Density of states near the Fermi level, density, lattice parameter c and mean nearest-neighbour distance across a set of crystals of space group R3m that contain sulfur

The table lists density of states near the Fermi level, density, lattice parameter c and mean nearest-neighbour distance for 7 crystals of space group R3m that contain sulfur, all calculated with PBE in GPAW.

| crystal | DOS within 0.2 eV of the Fermi level (states/eV per atom) | density (g/cm³) | c (Å) | mean nearest-neighbour distance (Å) |
|---|---|---|---|---|
| CrTlS2 | 0.418 | 6.06 | 24.16 | 2.5851 |
| Sb2CS | 0.309 | 5.70 | 23.46 | 2.3505 |
| Hg2TeS | 0.067 | 7.32 | 22.00 | 2.6677 |
| NaVS2 | 1.064 | 3.11 | 20.02 | 2.5562 |
| InAuSeS | 0.491 | 8.19 | 19.07 | 2.7507 |
| GaAuSeS | 0.412 | 8.10 | 18.78 | 2.6423 |
| GaCuS2 | 0.147 | 4.16 | 18.55 | 2.2881 |

Comparing the density of states near the Fermi level with the mean nearest-neighbour distance row by row gives no clear pattern. With 1.064 states/eV per atom, NaVS2 has the highest density of states near the Fermi level in the table, while Hg2TeS has the lowest, 0.067 states/eV per atom.